A table of band gap and effective electron mass for crystals of four elements

Here we compare 11 crystals of four elements by their band gap and effective electron mass. Every value comes from a PBE calculation in VASP 6.6.1.

```json
[
  {"crystal": "ZrTiGe2O8 (P2)", "band gap (eV)": 2.5, "electron mass (mₑ)": 1.67},
  {"crystal": "Zr2HfSnO8 (Pmm2)", "band gap (eV)": 2.4, "electron mass (mₑ)": 0.46},
  {"crystal": "CdHgC2O6 (R-3)", "band gap (eV)": 1.5, "electron mass (mₑ)": 0.60},
  {"crystal": "Al2GaIn3P6 (P1)", "band gap (eV)": 1.3, "electron mass (mₑ)": 0.11},
  {"crystal": "Cd3PbTe2Se2 (Pm)", "band gap (eV)": 1.0, "electron mass (mₑ)": 0.29},
  {"crystal": "TiAl2PbO6 (R32)", "band gap (eV)": 0.9, "electron mass (mₑ)": 1.63},
  {"crystal": "Cs2Sn2Br3Cl3 (P4mm)", "band gap (eV)": 0.7, "electron mass (mₑ)": 0.16},
  {"crystal": "AlGaCu2Te4 (I-4)", "band gap (eV)": 0.5, "electron mass (mₑ)": 0.06},
  {"crystal": "Y6ScInN8 (P2/m)", "band gap (eV)": 0.5, "electron mass (mₑ)": 0.24},
  {"crystal": "Cs2GeSnI6 (P4/m)", "band gap (eV)": 0.5, "electron mass (mₑ)": 0.13},
  {"crystal": "Cd6TeSe4S (Cm)", "band gap (eV)": 0.3, "electron mass (mₑ)": 0.06}
]
```

- Crystals with a larger effective electron mass mostly have a larger band gap as well.
- Compare Y6ScInN8 with Al2GaIn3P6. The effective electron mass is larger for Y6ScInN8, 0.24 mₑ against 0.11 mₑ, and still the band gap of Y6ScInN8 is smaller: 0.5 eV against 1.3 eV.
- On average, the effective electron mass comes to 1.09 mₑ for the 4 crystals that contain oxygen and to 0.15 mₑ for the rest.

Such calculations cannot tell whether all of these crystals can be made. A few of them exist only on paper.